# Calculated change in volume per atom and maximum gap near the Fermi level of point defects in crystals that contain gold

All of the numbers in the following table come from calculations with PBE, run in VASP. They give the change in volume per atom and maximum gap near the Fermi level of 11 point defects in crystals that contain gold.

```
crystal       crystal structure                                                               defect  change in volume (%)  max. gap near the Fermi level (eV)
Cu3AuSO                     R3m                                            P-doped, cell of 24 atoms                -3.114                                 0.6
AlAuS2                 P6_3/mmc                                                             12.5% Cd                 0.626                                 1.0
KAuCl4                   P2_1/c                                           Zn-doped, cell of 24 atoms                -1.911                                 2.4
CsAuCl3                  I4/mmm                                           Zn-doped, cell of 30 atoms                -0.388                                 1.4
AlAuO2                     R-3m                                            N-doped, cell of 28 atoms                -0.280                                 0.8
NaAuF4                   I4/mcm                                           Sn-doped, cell of 24 atoms                 0.561                                 1.0
Cs2Au2Br3Cl3               Fmm2                                            I-doped, cell of 30 atoms                 1.266                                 1.3
YAuO2                  P6_3/mmc  N-doped, −1.5% biaxial strain in the (0001) plane, cell of 32 atoms                 0.113                                 2.4
CsAuI3                   I4/mmm                                                             8.33% Te                 4.731                                 0.5
KNa2AuO2                   Pnnm                                                             12.5% Cl                10.927                                 1.4
K3Au3Sb2                   R-3m                                           Ge-doped, cell of 32 atoms                -0.364                                 0.5
```

It is worth checking whether the maximum gap near the Fermi level and the change in volume per atom are related, but in this table there is no clear connection between them. Of all the crystals listed, KNa2AuO2 with 12.5% Cl has the largest change in volume per atom (10.927 %) and P-doped Cu3AuSO the smallest (-3.114 %).